We report the maximum atomic spin moment and density of states near the Fermi level of 10 crystals of two elements. Each value was calculated with PBE, as implemented in SIESTA. The crystal structures had been relaxed with PBEsol before these calculations.

| crystal | structure | max. spin moment of an atom (μB) | DOS within 0.2 eV of the Fermi level (states/eV per atom) |
|---|---|---|---|
| MnCu3 | Pmmm | 3.428 | 0.5 |
| Ag6Mo | Fm-3m | 3.075 | 0.5 |
| FeCo | Imma | 2.636 | 0.6 |
| Fe3Ni2 | P4/mmm | 2.541 | 0.6 |
| Fe7Ni | Cmmm | 2.532 | 0.9 |
| Co4N | Pm-3m | 1.879 | 1.3 |
| FeSb2 | I4/mcm | 1.732 | 0.8 |
| CoCu | R-3m | 1.559 | 0.9 |
| Mn3Co5 | P3m1 | 1.454 | 1.4 |
| AgRu | Cmmm | 0.668 | 1.2 |

A larger maximum atomic spin moment is, in most cases, accompanied by a lower density of states near the Fermi level. Co4N departs from this trend. Its maximum atomic spin moment is larger than that of CoCu (1.879 μB against 1.559 μB), yet its density of states near the Fermi level is higher (1.3 states/eV per atom against 0.9 states/eV per atom). The maximum atomic spin moment spans from 0.668 μB for AgRu to 3.428 μB for MnCu3.